The table below lists the effective electron mass and band gap of 11 crystals that contain sodium, as calculated with rev-vdW-DF2 in VASP 6.6.1. The column for mean atomic mass requires no calculation, since it is determined by the formula.

```
crystal     structure  electron mass (mₑ)  band gap (eV)  mean atomic mass (u)
Na2ICl           Amm2                0.35            3.0                    52
NaLi7O4            Cm                0.66            4.3                    11
NaBS2          Pmc2_1                0.92            0.4                    24
KNaAlGaTe4       I222                0.27            0.8                    84
NaInBrCl         Amm2                0.41            1.9                    63
Na2HfSnO4          Cm                0.43            0.6                    51
NaSbS2           R-3m                0.24            1.0                    52
Na4Br3Cl        Pm-3m                0.33            4.3                    46
NaPO3             R3m                0.58            2.7                    20
KNaGa2Te4        I422                0.22            0.3                    89
NaBiHN            R3m                0.60            1.4                    62
```

At the upper end of the range, NaBS2 reaches an effective electron mass of 0.92 mₑ. At the lower end stands KNaGa2Te4, with 0.22 mₑ. On the whole, effective electron mass and mean atomic mass move in opposite directions across the table, although individual crystals depart from this. NaBiHN and Na4Br3Cl form an exception: the larger effective electron mass belongs to NaBiHN (0.60 mₑ, compared with 0.33 mₑ), whereas its mean atomic mass (62 u) is higher than that of Na4Br3Cl (46 u).